# Memo on mean nearest-neighbour distance, formation energy and density of crystals that contain hafnium

For 10 crystals that contain hafnium I calculated the mean nearest-neighbour distance, formation energy and density with MACE-MPA-0 in MACE. The results are in the table that follows.

```
crystal               mean nearest-neighbour distance (Å)  formation energy (eV/atom)  density (g/cm³)
HfCo2 (cubic Laves)                                  2.57                       −0.37           12.082
HfSe2 (P2_1/c)                                       2.66                       −1.17            8.112
ZrHf2S3 (R32)                                        2.61                       −1.49            8.703
Hf3VN4 (Cmmm)                                        2.23                       −1.61           11.992
BaNaHfBiO6 (F-43m)                                   2.26                       −2.36            7.246
HfCdO3 (C2/m)                                        2.07                       −2.63            7.718
HfSnO4 (P-42_1m)                                     2.09                       −2.73            7.907
HfTi2GeO8 (P2)                                       1.94                       −2.95            5.406
CaHfTiPbO6 (P-42_1m)                                 2.12                       −2.98            7.363
ZrHf2SiO8 (Cm)                                       1.89                       −3.30            6.182
```

In general, a larger mean nearest-neighbour distance goes with a higher formation energy in this set, with some exceptions. Not every crystal fits. Compared with HfCdO3, CaHfTiPbO6 has a larger mean nearest-neighbour distance (2.12 Å versus 2.07 Å) but a lower formation energy (−2.98 eV/atom versus −2.63 eV/atom). The formation energy ranges from −3.30 eV/atom for ZrHf2SiO8 to −0.37 eV/atom for HfCo2.